Films with (110) faces compared by ionisation energy and minimum direct gap

What this table holds is the ionisation energy and minimum direct gap of 9 films with (110) faces. None of it is measured: every value comes from MS2 calculations run in GPAW 26.7.0. The geometries used here come from an earlier relaxation with PBEsol.

| crystal | crystal structure | film | ionisation energy (eV) | minimum direct gap (eV) |
|---|---|---|---|---|
| Cs2SiF6(110) | Fm-3m | 12.5 Å | 8.016 | 7.06 |
| CsCl(110) | rock salt | 12.2 Å | 5.679 | 4.81 |
| CsLi2Cl3(110) | Cmcm | 7.3 Å | 7.164 | 6.07 |
| GaAs(110) | – | 8 Å, As at the surface | 5.192 | 1.61 |
| InAs(110) | – | 9 Å, As at the surface | 5.052 | 1.06 |
| GaCuSe2(110) | I-42d | 5.9 Å | 5.380 | 0.98 |
| GaP(110) | zinc blende | 15.4 Å | 5.571 | 2.01 |
| Ga2SbAs(110) | – | 8 Å, Sb at the surface | 4.557 | 1.08 |
| GaN(110) | zinc blende | 11.1 Å | 5.899 | 1.79 |

There is a tendency here: where the minimum direct gap is larger, the ionisation energy is usually higher too. An exception is Ga2SbAs(110): its minimum direct gap is larger than that of GaCuSe2(110) (1.08 eV against 0.98 eV), yet its ionisation energy is lower (4.557 eV against 5.380 eV). If you run down the column, Cs2SiF6(110) has the highest ionisation energy at 8.016 eV, and Ga2SbAs(110) has the lowest at 4.557 eV. Of the crystals here, 3 contain caesium. Their mean ionisation energy is 6.953 eV, against 5.275 eV for the others.